The table below lists mean nearest-neighbour distance, electronic permittivity and effective electron mass for 14 crystals that contain sodium, all calculated at the PBEsol level with VASP.

```
crystal     structure  mean nearest-neighbour distance (Å)  electronic relative permittivity  electron mass (mₑ)
K7NaSe4         P-43m                               3.2313                             3.444                0.31
Na4SeS         P4/mmm                               2.8523                             3.764                0.25
Na3BrCl2        P-3m1                               2.8368                             2.702                0.36
Na8S3O          Pm-3m                               2.6245                             3.577                0.29
K5Na3O4         P-43m                               2.6222                             3.275                0.37
Na6AsPS8          P-4                               2.3920                             4.540                0.58
Na7LiO4         P-43m                               2.3291                             3.191                0.34
CsNaNb2O6      P4/mmm                               2.1728                             6.992                0.38
KNaTaNbO6       F-43m                               2.1469                             5.838                0.39
NaLaZr2O6        Imm2                               2.1400                             4.840                1.09
K3NaTe2O8       P-3m1                               2.0426                             2.791                0.53
KNaGeF6         F-43m                               1.9852                             1.903                0.66
NaLi3Al4O8         C2                               1.8308                             2.739                0.46
Na3LiC2O6          Cm                               1.6151                             2.359                0.67
```

At 3.2313 Å, the mean nearest-neighbour distance of K7NaSe4 is the largest in the set, while Na3LiC2O6 comes lowest with 1.6151 Å. With some exceptions, the crystals whose effective electron mass is larger show a smaller mean nearest-neighbour distance. For Na6AsPS8 and KNaTaNbO6, things go the other way: Na6AsPS8 leads in effective electron mass with 0.58 mₑ against 0.39 mₑ, but its mean nearest-neighbour distance is larger, at 2.3920 Å compared with 2.1469 Å. Another exception concerns NaLaZr2O6 and NaLi3Al4O8. With 1.09 mₑ against 0.46 mₑ, NaLaZr2O6 has the larger effective electron mass of the two, but its mean nearest-neighbour distance (2.1400 Å) is larger than that of NaLi3Al4O8 (1.8308 Å).